## Crystals that contain oxygen: band gaps

The table below lists the band gaps of 14 crystals that contain oxygen, calculated with PBE in CP2K. Structural relaxation preceded the calculations and was done with PBEsol. Mean atomic masses were obtained from the formulas, not from the calculations.

| crystal | structure | mean atomic mass (u) | band gap (eV) |
|---|---|---|---|
| VWO5 | Pmc2_1 | 44.97 | 0.00 |
| SrCaNb2O6 | P4/mmm | 40.95 | 0.00 |
| SrHfTi2O6 | P4/mmm | 45.78 | 0.00 |
| AgBiTeO | P4/nmm | 115.11 | 0.17 |
| Sr2Zn3As2O2 | I4/mmm | 61.47 | 0.69 |
| Li2NiW2O8 | P-1 | 43.71 | 1.27 |
| SrLi2Nb2O7 | I4/mmm | 33.28 | 1.56 |
| HfTiGe2O8 | I-42m | 41.63 | 1.60 |
| Li4TaNb2BiO12 | R3 | 39.77 | 2.02 |
| Sr2HfPbO6 | P4/mmm | 65.69 | 2.06 |
| Mg2CrSO8 | Amm2 | 21.72 | 2.60 |
| HfPbO3 | Pnma | 86.74 | 2.67 |
| SrZr2PbO6 | P4/mmm | 57.33 | 3.19 |
| Lu2O3 | R-3c | 79.59 | 4.20 |

Split by whether they contain lead, the crystals give mean values of band gap of 2.64 eV for the 3 that do and 1.28 eV for those that do not. The band gap and the mean atomic mass show no clear relation in this table.